### Density and lattice parameter a in a set of crystals of space group P6/mmm that contain germanium

This brief collects calculated values of density and lattice parameter a for 20 crystals of space group P6/mmm that contain germanium. All calculations were done with PBE in GPAW.

```
crystal      density (g/cm³)   a (Å)
ScFe6Ge6                 7.5  5.0640
YMn6Ge2Sn4               8.0  5.3436
TiFe6Ge6                 7.7  5.0238
ScMn6Ge2Sn4              7.9  5.3084
HfFe6Ge6                 8.8  5.0623
HfMn6Ge2Sn4              9.0  5.2823
LuMn6Ge2Sn4              8.8  5.3270
CuGe                     6.9  5.1892
YMn6Ge6                  7.5  5.1766
YCo6Ge6                  8.2  5.1013
ZrFe6Ge6                 7.9  5.0697
TiCo6Ge6                 8.2  5.0334
ScCo6Ge6                 8.1  5.0530
NbFe6Ge6                 8.1  5.0308
LuCo6Ge6                 9.2  5.0792
LaPd2Ge3                 8.1  5.6103
MgCo6Ge6                 7.9  5.0696
HfCo6Ge6                 9.3  5.0579
TaCo6Ge6                 9.5  5.0254
FeGe                     7.4  4.9691
```

Knowing the density of a crystal here says little about its lattice parameter a. Along the group series TiFe6Ge6 7.7 g/cm³, ZrFe6Ge6 7.9 g/cm³, HfFe6Ge6 8.8 g/cm³, the density increases without a break. Not all of these crystals have necessarily been made. Calculations like these cannot tell, and some exist only on paper.